### Point defects in crystals that contain carbon, with calculated defect formation energy and maximum shift of a host atom

For 19 point defects in crystals that contain carbon, the defect formation energy and maximum shift of a host atom given here were computed at the PBEsol level using GPAW 26.7.0.

```
crystal	crystal structure	defect	defect formation energy (eV)	max. shift of a host atom (Å)
Si3GeSn2C4	R3m	Sn-on-Si antisite (next to 3 C), cell of 30 atoms	0.3	0.22
ScHf2C3	P-3m1	Sc vacancy, cell of 23 atoms	8.7	0.09
ScTaC2	P6_3/mmc	C vacancy, cell of 31 atoms	0.4	0.16
B2CS	R3m	H interstitial, cell of 29 atoms	1.3	0.53
ZrTa2C3	P-3m1	Zr vacancy, cell of 23 atoms	6.5	0.07
Si2Ge2SnC	P3m1	Ge-on-C antisite, cell of 24 atoms	-0.8	0.45
SiC5	P3m1	C vacancy (site 2 of 5), +0.75% biaxial strain in the (0001) plane, cell of 53 atoms	0.6	1.52
WSiC2	P3m1	W-on-Si antisite (site 1 of 2), cell of 32 atoms	2.4	0.27
Si4SnC5	I-4	Sn-on-C antisite (next to 4 Si), cell of 40 atoms	6.1	0.40
ZrHf3C4	Cmmm	Zr vacancy, cell of 31 atoms	9.6	0.09
Ga3InC3	P-6m2	Ga-on-In antisite, cell of 28 atoms	-0.4	0.15
ZrSiC2	R3m	Si vacancy, cell of 27 atoms	6.9	0.56
ZrTaC2	R-3m	Ta vacancy, cell of 27 atoms	6.9	0.11
ZnGeSeC	I2_12_12_1	Cu interstitial, cell of 33 atoms	1.8	0.13
Si2SnC3	P3m1	Si-on-Sn antisite, cell of 54 atoms	-2.7	0.20
Si3Ge2C	Imm2	Ge-on-Si antisite (next to 1 C), cell of 30 atoms	0.3	0.06
Si15C	Amm2	Si vacancy (site 7 of 11), cell of 31 atoms	3.0	0.63
Si6Ge5C	Cm	He interstitial, cell of 37 atoms	1.1	0.07
Ge5C	I-4m2	Ge vacancy (site 2 of 3), cell of 29 atoms	0.3	0.53
```

Within this table, knowing the defect formation energy of a crystal gives little indication of its maximum shift of a host atom. The largest maximum shift of a host atom in the table belongs to the C vacancy in SiC5 (1.52 Å), and the smallest to the Ge-on-Si antisite in Si3Ge2C (0.06 Å). Only neutral defects are treated, and the energies assume that atoms are exchanged with the pure elements.